# Calculated values of volume per atom and minimum direct gap for crystals of space group C2/m

For 13 crystals of space group C2/m, the following table gives the volume per atom and minimum direct gap. These values come from calculations with rev-vdW-DF2, carried out in VASP.

```
crystal      volume per atom (Å³)  minimum direct gap (eV)
SiI3                        40.95                      2.5
SnBiSbTe4                   33.37                      0.2
SiBr3                       33.06                      3.8
SiCl3                       28.38                      4.9
GaInBr2Cl2                  26.89                      1.9
Cd3Bi2S2Cl8                 26.25                      2.7
GePSe3                      25.48                      0.8
Sn3Se4S2                    25.30                      0.7
SnPS3                       25.14                      1.1
CdSn3S4                     23.94                      0.6
As2Se3                      23.77                      0.6
Pt2SnS6                     20.81                      1.3
SnH4N2F2                     9.47                      3.1
```

- No clear trend emerges when the volume per atom is set against the minimum direct gap for the crystals listed here.
- Among the crystals in the table, 3 contain silicon. Their mean volume per atom is 34.13 Å³, whereas the mean for the others is 24.04 Å³.
- Of all the crystals in the table, SiI3 has the largest volume per atom, at 40.95 Å³, whereas SnH4N2F2 has the smallest volume per atom, at 9.47 Å³.
- A clear group trend appears in SiCl3 28.38 Å³, SiBr3 33.06 Å³, SiI3 40.95 Å³: as one element is exchanged for its heavier neighbour in the same group, the volume per atom grows at every step.